### Table of density of states near the Fermi level and surface energy for films that contain lithium

I used VASP with PBE to calculate the density of states near the Fermi level and surface energy of 11 films that contain lithium. The table collects the results.

\begin{tabular}{lrrrr}
\hline
crystal & crystal structure & film & DOS within 0.2 eV of the Fermi level (states/eV per atom) & surface energy (J/m²) \\
\hline
LiHfGa(11-20) & P-6m2 & 8.8 Å & 1.10 & 1.392 \\
LiAl2Ni(110) & Heusler & 8.3 Å & 0.39 & 1.172 \\
LiCoAs(100) & P4/nmm & 3.8 Å & 0.77 & 1.073 \\
Li2LuMg(110) & Heusler & 12.5 Å & 1.05 & 0.732 \\
LiAg2Ge(110) & Heusler & 9.1 Å & 0.33 & 0.654 \\
LiIn2(0001) & CdI2 type & 21.7 Å & 0.41 & 0.538 \\
Li2Zn(11-20) & R3m & 8.5 Å & 0.46 & 0.464 \\
LiInO(110) & P4/mmm & 4.3 Å & 0.21 & 0.436 \\
Li2F(11-20) & CdI2 type & 7.2 Å & 0.20 & 0.436 \\
Li2GaPTe(110) & P4/mmm & 10.2 Å & 0.25 & 0.235 \\
Li2NiAuO4(100) & I-4m2 & 10.8 Å & 0.37 & 0.157 \\
\hline
\end{tabular}

Of the crystals listed, LiHfGa(11-20) has the highest density of states near the Fermi level (1.10 states/eV per atom) and Li2F(11-20) the lowest density of states near the Fermi level (0.20 states/eV per atom). Crystals with a higher surface energy mostly have a higher density of states near the Fermi level as well. I note LiInO(110) and Li2NiAuO4(100) as one departure from the rule. The surface energy of LiInO(110) (0.436 J/m²) is higher than that of Li2NiAuO4(100) (0.157 J/m²), and still its density of states near the Fermi level, 0.21 states/eV per atom, is lower than 0.37 states/eV per atom. LiAl2Ni(110) and Li2LuMg(110) also go against the tendency: LiAl2Ni(110) has the higher surface energy (1.172 J/m² against 0.732 J/m²), yet its density of states near the Fermi level is lower than that of Li2LuMg(110) (0.39 states/eV per atom against 1.05 states/eV per atom).